**Calculated density and mean nearest-neighbour distance: crystals that contain platinum**

For 10 crystals that contain platinum, we calculated the density and mean nearest-neighbour distance with PBEsol, using GPAW 26.7.0. The results are collected in the table. The mean atomic mass in the table is not a result of the calculations. It follows directly from the chemical formula.

```
crystal        structure  density (g/cm³)  mean atomic mass (u)  mean nearest-neighbour distance (Å)
Pt3Ge               C2/m            18.11                164.47                                2.498
CuPt                C2/m            15.97                129.31                                2.659
Zn3Pt3Sb2           Pmm2            12.60                128.11                                2.627
CePt2Si2          P4/nmm            11.24                117.29                                2.576
SrAlPt             P-6m2             7.06                103.23                                2.769
Pd3PtGe4              Pm            10.50                100.61                                2.484
Ti4PdPt3Si3Sn        R3m             8.71                 90.51                                2.531
PtF2              rutile             9.34                 77.69                                2.044
Cs2PtF6            Fm-3m             5.29                 63.88                                2.220
Al6Cu3Pt              Pm             6.06                 54.76                                2.471
```

As a tendency, a crystal with a higher mean atomic mass also has a higher density. SrAlPt and PtF2 go against this tendency. The mean atomic mass is 103.23 u for SrAlPt and 77.69 u for PtF2, so it is higher for SrAlPt, but the density of SrAlPt is lower: 7.06 g/cm³ compared with 9.34 g/cm³. Because density equals the mean atomic mass divided by the volume per atom, SrAlPt can be less dense than PtF2 despite its heavier atoms. Its volume per atom is 24.273 Å³, against 13.819 Å³ for PtF2. The density ranges from 5.29 g/cm³ for Cs2PtF6 to 18.11 g/cm³ for Pt3Ge.